In the following table I have gathered the maximum gap near the Fermi level and distance to the site's neighbours of 11 point defects in crystals that contain gallium, which were obtained from PBE+D3(BJ) calculations carried out in VASP 6.6.1.

| crystal | crystal structure | defect | max. gap near the Fermi level (eV) | mean distance to neighbours (Å) |
|---|---|---|---|---|
| Ga4Te2SeS | P3m1 | 6.25% Sn | 0.2 | 2.76 |
| GaInSe2 | P6_3mc | 25% P, −1.5% biaxial strain in the (0001) plane | 0.2 | 2.30 |
| AlGa4In3Se8 | P3m1 | 8.33% Hg | 0.3 | 2.70 |
| Ga3InSe2S2 | P3m1 | P-doped, cell of 32 atoms | 0.3 | 2.32 |
| GaInSeS | P-6m2 | Hg-doped, cell of 32 atoms | 0.4 | 2.71 |
| GaInS2 | P-6m2 | 25% P | 0.4 | 2.30 |
| Ga3InS4 | P3m1 | 8.33% Ge | 0.5 | 2.46 |
| Ga4In2Se3S3 | Cm | 12.5% Si | 0.6 | 2.34 |
| Ga2TeSe | Cm | Br-doped, cell of 36 atoms | 0.8 | 2.70 |
| Ga3InSe3S | P3m1 | Si-doped, cell of 32 atoms | 0.8 | 2.38 |
| GaP | zinc blende | Si-doped, cell of 32 atoms | 1.5 | 2.36 |

Knowing the maximum gap near the Fermi level of a crystal in this table does not give a clear indication of its distance to the site's neighbours. If the table is split into the 8 crystals that contain indium and the others, the mean maximum gap near the Fermi level is 0.4 eV for the first group and 0.8 eV for the second.